## Surface energy and density of states near the Fermi level of films with (100) faces that contain nickel

Here we look at 14 films with (100) faces that contain nickel. The table shows their surface energy and density of states near the Fermi level. We calculated these values with PBE, using GPAW.

\begin{tabular}{lrrrr}
\hline
crystal & crystal structure & film & surface energy (J/m²) & DOS within 0.2 eV of the Fermi level (states/eV per atom) \\
\hline
Al5Ni(100) & C2/m & 6.7 Å & 0.85 & 0.495 \\
NiCu2Sn(100) & Ama2 & 8.6 Å & 0.99 & 0.511 \\
NiPdSiGe(100) & Pmn2\_1 & 5.1 Å & 1.23 & 0.420 \\
CoNi2Si6(100) & Immm & 3.8 Å & 1.38 & 0.346 \\
NiPtSi2(100) & Pmn2\_1 & 5.2 Å & 1.53 & 0.468 \\
NiIrSiGe(100) & Pmn2\_1 & 7.1 Å & 1.76 & 0.541 \\
Ni3Pd2(100) & C2/m & 7.4 Å & 1.83 & 1.672 \\
CoNiSi2(100) & P2\_1 & 8.9 Å & 1.90 & 0.603 \\
NiIrSi2(100) & Pmn2\_1 & 5.2 Å & 1.92 & 0.445 \\
TaAl2Ni(100) & I-4m2 & 5.7 Å & 1.95 & 0.738 \\
Ni3Mo(100) & Pmmn & 8.5 Å & 2.25 & 0.958 \\
LuNi2B2C(100) & I4/mmm & 5.2 Å & 2.26 & 0.553 \\
Ti2Ni2SiGe(100) & Pmn2\_1 & 5.6 Å & 2.33 & 1.288 \\
Ta4NiRu(100) & I422 & 12.5 Å & 2.67 & 1.058 \\
\hline
\end{tabular}

Which crystal has the highest surface energy? The answer is Ta4NiRu(100), with 2.67 J/m². The lowest surface energy is found for Al5Ni(100), with 0.85 J/m². The density of states near the Fermi level and the surface energy tend to move together. Where the density of states near the Fermi level is higher, the surface energy is usually higher too. A few crystals may not follow this. The trend has exceptions, and Ni3Pd2(100) and LuNi2B2C(100) are one example. Ni3Pd2(100) has a higher density of states near the Fermi level than LuNi2B2C(100) (1.672 states/eV per atom versus 0.553 states/eV per atom). Still, the surface energy of Ni3Pd2(100) is lower (1.83 J/m² versus 2.26 J/m²).